This table covers 15 films with (11-20) faces. It shows mean nearest-neighbour distance, surface energy and band gap. These were computed with LDA, using VASP 6.6.1.

```
crystal	crystal structure	film	mean nearest-neighbour distance (Å)	surface energy (J/m²)	band gap (eV)
Mg4Se3S(11-20)	R3m	8.2 Å	2.4496	0.59	2.82
CdHgTeS(11-20)	P3m1	4.3 Å	2.5016	0.23	1.79
AlInO3(11-20)	R3c	5.1 Å	1.8970	1.47	1.71
ZnSiN2(11-20)	R3m	6.1 Å	1.7380	1.49	1.47
MgZn2CdO4(11-20)	P3m1	6.5 Å	1.9176	1.14	1.46
AlIn4As2P3(11-20)	R3m	8.2 Å	2.4775	0.71	1.15
HgZnTe2(11-20)	R3m	6.6 Å	2.6177	0.33	1.06
SbAs(11-20)	R3m	6.1 Å	2.5860	0.63	0.17
InAlN2(11-20)	R-3m	9.2 Å	2.0160	2.13	0.00
IrMo(11-20)	WC type	8.2 Å	2.5889	3.51	0.00
HfTiC2(11-20)	R-3m	4.7 Å	2.1379	4.08	0.00
Al3CoAu(11-20)	P3m1	6.1 Å	2.4216	1.69	0.00
MgB2(11-20)	P6/mmm	10.6 Å	1.9268	2.79	0.00
LuCoTeSe(11-20)	P3m1	3.7 Å	2.4509	0.73	0.00
Co2NiSi6(11-20)	P-3m1	5.6 Å	2.2694	1.97	0.00
```

The surface energy ranges from 0.23 J/m² for CdHgTeS(11-20) to 4.08 J/m² for HfTiC2(11-20). Band gap and surface energy tend to move in opposite directions. Where the band gap is larger, the surface energy is usually lower. Compare AlInO3(11-20) with HgZnTe2(11-20). AlInO3(11-20) has the larger band gap: 1.71 eV against 1.06 eV. Its surface energy is higher, though: 1.47 J/m² against 0.33 J/m². Compare also ZnSiN2(11-20) with SbAs(11-20). The band gap is larger for ZnSiN2(11-20) (1.47 eV) than for SbAs(11-20) (0.17 eV). The surface energy of ZnSiN2(11-20) (1.49 J/m²) is nevertheless higher than that of SbAs(11-20) (0.63 J/m²). For the 3 crystals that contain tellurium, the mean surface energy comes to 0.43 J/m². For all other crystals, it comes to 1.85 J/m².